The calculations used SevenNet-l3i5+D3(BJ) in SevenNet 0.13.0 and cover 11 crystals that contain arsenic. For each, the table gives the transverse speed of sound and elastic constant C12.

| crystal | structure | transverse speed of sound (km/s) | C12 (GPa) |
|---|---|---|---|
| As2O3 | Fd-3m | 1.55 | 6.3 |
| BaHgAsF | P4/nmm | 1.56 | 42.8 |
| Na3AsSe3 | R3c | 1.64 | 22.9 |
| InAs | zinc blende | 1.92 | 44.9 |
| Ga3In2SbAs4 | R3m | 2.01 | 39.2 |
| Ga3In4As7 | R3m | 2.13 | 40.3 |
| GaAs | zinc blende | 2.29 | 53.8 |
| Mg3As2 | P-3m1 | 2.57 | 56.7 |
| Al4GaAs4P | I-4 | 2.87 | 55.8 |
| AlAsO3 | R3m | 3.55 | 115.2 |
| Al4GaAsP4 | I-4 | 3.61 | 63.1 |

Across the table, the elastic constant C12 spans from 6.3 GPa for As2O3 up to 115.2 GPa for AlAsO3. In most cases, the crystals with the higher elastic constant C12 also have the higher transverse speed of sound. BaHgAsF and Ga3In2SbAs4 run against this tendency. BaHgAsF has the higher elastic constant C12 of the two (42.8 GPa against 39.2 GPa), yet its transverse speed of sound is lower (1.56 km/s against 2.01 km/s). Averaged over the 3 crystals that contain aluminium, the elastic constant C12 is 78.0 GPa, against 38.4 GPa for the rest.